# Band gap, density and mean nearest-neighbour distance of crystals of space group Pnma

The 6 crystals of space group Pnma in the table are listed with their band gap, density and mean nearest-neighbour distance. These were obtained from calculations with HSE06 in the unnamed plane-wave code. Mean atomic masses are obtained from the formulas, independently of any calculation.

```
crystal,band gap (eV),density (g/cm³),mean nearest-neighbour distance (Å),mean atomic mass (u)
GaHO2,5.4,5.2,1.399,26
MoO3,1.0,4.6,1.882,36
TiSi,0.0,4.3,2.466,38
TeO3,2.9,6.2,1.899,44
SrSnO3,3.6,6.4,2.148,51
PbF2,5.7,8.2,2.397,82
```

Highest value of mean nearest-neighbour distance: TiSi, 2.466 Å. Lowest value: GaHO2, 1.399 Å. In most cases, a crystal whose mean atomic mass is higher also has a larger mean nearest-neighbour distance. An exception: SrSnO3, with a higher mean atomic mass than TiSi (51 u against 38 u), has a mean nearest-neighbour distance of 2.148 Å, which is smaller than the 2.466 Å of TiSi.